Calculated with PBEsol in Quantum ESPRESSO: density of states near the Fermi level, formation energy and volume per atom of 9 crystals that contain rhodium.

\begin{tabular}{lrrrr}
\hline
crystal & structure & DOS within 0.2 eV of the Fermi level (states/eV per atom) & formation energy (eV/atom) & volume per atom (Å³) \\
\hline
Al5CoRh4 & P4/m & 0.30 & -0.98 & 12.77 \\
RhPb2 & I4/mcm & 0.54 & -0.09 & 21.55 \\
Al3NiRh2 & P-3m1 & 0.63 & -0.90 & 12.78 \\
Rh4PbAs & R-3m & 0.63 & -0.03 & 17.12 \\
Al3CoRh & P3m1 & 0.69 & -0.61 & 14.25 \\
Rh2W2C & R-3m & 0.78 & -0.07 & 12.83 \\
Co4Rh & I4/mmm & 1.23 & 0.06 & 11.18 \\
Pt2RhIr & P3m1 & 1.44 & 0.03 & 14.43 \\
NiRh2Ru & P3m1 & 1.45 & 0.08 & 12.83 \\
\hline
\end{tabular}

Of all entries, RhPb2 shows the largest volume per atom (21.55 Å³) and Co4Rh the smallest (11.18 Å³). Sorting by density of states near the Fermi level does not bring out any clear order in volume per atom.